Listed here are 7 films that contain arsenic with their mean nearest-neighbour distance and surface energy. These are calculated values, obtained with MACE-MPA-0 in MACE, not measurements.

| crystal | crystal structure | film | mean nearest-neighbour distance (Å) | surface energy (J/m²) |
|---|---|---|---|---|
| ScAsO4(110) | I4_1/amd | 7.1 Å | 1.7928 | 0.7 |
| Al2AsP(11-20) | R3m | 17.7 Å | 2.3805 | 0.7 |
| AlGa4As5(010) | Cm | 8.1 Å | 2.4645 | 0.6 |
| Ga2In3SbAs4(100) | Imm2 | 4.2 Å | 2.5438 | 0.4 |
| In3Sb2As(010) | Imm2 | 6.8 Å | 2.7253 | 0.4 |
| PtAs2(10-11) | P-3m1 | 10.5 Å | 2.5106 | 0.4 |
| Na4PdPtAs4(100) | C2/m | 20.4 Å | 2.7363 | 0.3 |

The surface energy and the mean nearest-neighbour distance tend to run in opposite directions here. Where the surface energy is higher, the mean nearest-neighbour distance is mostly smaller. Among these crystals the mean nearest-neighbour distance is largest for Na4PdPtAs4(100) and smallest for ScAsO4(110), with values of 2.7363 Å and 1.7928 Å.